Here you find 19 crystals that contain tungsten with their formation energy and density, all calculated with PBEsol using VASP.

```
crystal             formation energy (eV/atom)  density (g/cm³)
Sr2CaWO6 (Fm-3m)                        −2.833             5.86
HfWO4 (P2_1/c)                          −2.638            10.01
VWO5 (Pmn2_1)                           −2.257             5.94
ReW2O9 (P-3m1)                          −2.014             7.07
K3W2Br10O (I4/mmm)                      −1.216             4.49
Cu2PtWO6 (R-3)                          −1.076             9.50
Rb4WS4 (P-43m)                          −0.767             3.77
Nb2WMoSi8 (Cmm2)                        −0.545             6.88
Ti2CrWC4 (R-3m)                         −0.468             8.29
ZrWGe2 (Pmmn)                           −0.152            10.48
Pt3W2Ge (Cm)                            −0.128            18.90
Ti2W3SiC6 (P-62m)                       −0.119             8.97
TiW2 (Fmmm)                             −0.032            14.66
TaWC2 (P-6)                             −0.021            14.17
TiW7 (P-4m2)                             0.054            17.42
YTaWMo3 (R3m)                            0.097            11.46
HfW3C2 (P6_3/mmc)                        0.102            15.84
MnW (Cmmm)                               0.125            14.75
Co3W2Mo3 (C2)                            0.188            12.77
```

The formation energy ranges from −2.833 eV/atom for Sr2CaWO6 up to 0.188 eV/atom for Co3W2Mo3. A higher density tends to come with a higher formation energy here, although the pattern is not strict. Compare Pt3W2Ge with Co3W2Mo3: with density values of 18.90 g/cm³ and 12.77 g/cm³, the density of Pt3W2Ge is higher. Its formation energy, however, is lower, at −0.128 eV/atom against 0.188 eV/atom. I also find an exception in HfWO4 and Rb4WS4. With a higher density than Rb4WS4 (10.01 g/cm³ versus 3.77 g/cm³), HfWO4 still has a lower formation energy, −2.638 eV/atom versus −0.767 eV/atom. A mean formation energy of −2.006 eV/atom holds for the 6 crystals that contain oxygen, and one of −0.128 eV/atom for all others.